**Computed gap between filled and empty levels, outward shift of the neighbours and maximum shift of a host atom for point defects in crystals that contain selenium**

The table below lists the gap between filled and empty levels, outward shift of the neighbours and maximum shift of a host atom of 15 point defects in crystals that contain selenium. I calculated all values with PBE in VASP 6.6.1.

| crystal | crystal structure | defect | gap between filled and empty levels (eV) | mean outward shift of neighbours (Å) | max. shift of a host atom (Å) |
|---|---|---|---|---|---|
| KPt2Se3 | R-3m | Se vacancy, cell of 23 atoms | 0.03 | -0.2 | 0.47 |
| CdPbSeS | R3m | Se-on-S antisite, cell of 28 atoms | 0.64 | 0.1 | 0.08 |
| Sb4Te5Se | Cm | Sb vacancy (site 2 of 4), cell of 29 atoms | 0.00 | 0.1 | 0.27 |
| Sb2Se3 | – | Sb vacancy (6-fold site), sheet, cell of 29 atoms | 0.00 | 0.0 | 0.27 |
| Zn5CdSe2S4 | P3m1 | Se-on-Zn antisite (site 5 of 5), cell of 36 atoms | 0.89 | 0.2 | 0.22 |
| Pb4TeSeS2 | P2/m | S vacancy (site 2 of 2), cell of 31 atoms | 0.00 | 0.0 | 0.04 |
| La3CuGeSe7 | P6_3 | Se vacancy (site 3 of 3), cell of 23 atoms | 1.21 | -0.4 | 0.44 |
| Sn4Pb2Se3S3 | Pm | Sn vacancy (site 4 of 4), cell of 23 atoms | 0.00 | 0.1 | 0.23 |
| Zn2SeS | P-4m2 | Se-on-S antisite, cell of 32 atoms | 1.47 | 0.1 | 0.09 |
| Cd8TeSe7 | Cm | Cd vacancy (site 7 of 8), cell of 31 atoms | 0.00 | -0.1 | 0.22 |
| MgGeSeS | R3m | Ge vacancy, cell of 27 atoms | 0.00 | 0.1 | 0.15 |
| Zn5Se2S3 | R3m | S-on-Se antisite (site 1 of 2), cell of 30 atoms | 1.38 | -0.1 | 0.11 |
| Mg4TeSeS2 | P3m1 | Mg vacancy (next to 3 S and 1 Te), cell of 31 atoms | 0.00 | 0.0 | 0.33 |
| Zn5TeSeS3 | R3m | Te-on-S antisite (site 2 of 3), cell of 30 atoms | 0.35 | 0.2 | 0.22 |
| Cd4TeSe3 | P3m1 | Se vacancy (site 1 of 3), cell of 31 atoms | 0.57 | -0.1 | 0.82 |

I looked for a connection between the gap between filled and empty levels and the maximum shift of a host atom but see none that is clear. Of the crystals in the table, 4 contain zinc. Their mean gap between filled and empty levels is 1.02 eV, against 0.22 eV for the remaining ones.